The following data cover 17 crystals of space group Pmm2 that contain sulfur. For each crystal they give the minimum optical phonon frequency, shear modulus and volume per atom, calculated with PBEsol in VASP.

| crystal | min. optical phonon at Γ (cm⁻¹) | shear modulus (GPa) | volume per atom (Å³) |
|---|---|---|---|
| BeCdSeS | 83 | 29 | 20.5 |
| YAgSO | 80 | 37 | 17.9 |
| LiScTeS | 76 | 31 | 21.7 |
| YAgTeS | 66 | 30 | 24.5 |
| ScAgTeS | 66 | 31 | 22.2 |
| Zn4TeSe2S | 58 | 29 | 22.9 |
| InCuSeS | 54 | 24 | 22.4 |
| Zn4TeSeS2 | 52 | 29 | 22.0 |
| MgZn5S6 | 48 | 30 | 19.8 |
| Be3HgSe2S2 | 34 | 40 | 18.0 |
| BeCd2HgS4 | 31 | 22 | 21.8 |
| Mg3HgSe2S2 | 30 | 16 | 25.0 |
| Mg3HgTe3S | 25 | 13 | 30.9 |
| HgPb3Te3S | 24 | 21 | 31.2 |
| Cd3HgTe3S | 23 | 14 | 31.8 |
| Hg4SeS3 | 20 | 15 | 26.4 |
| Hg4Te3S | 17 | 14 | 32.1 |

In most cases, a larger volume per atom goes with a lower shear modulus. The trend does not hold for YAgTeS relative to BeCd2HgS4. The volume per atom is larger for YAgTeS (24.5 Å³) than for BeCd2HgS4 (21.8 Å³). The shear modulus of YAgTeS (30 GPa) is nonetheless higher than that of BeCd2HgS4 (22 GPa). Across the table, the shear modulus is highest for Be3HgSe2S2 and lowest for Mg3HgTe3S. The two values are 40 GPa and 13 GPa. Crystals that contain mercury number 8 in this table. Their mean shear modulus is 19 GPa, compared with 30 GPa for the others.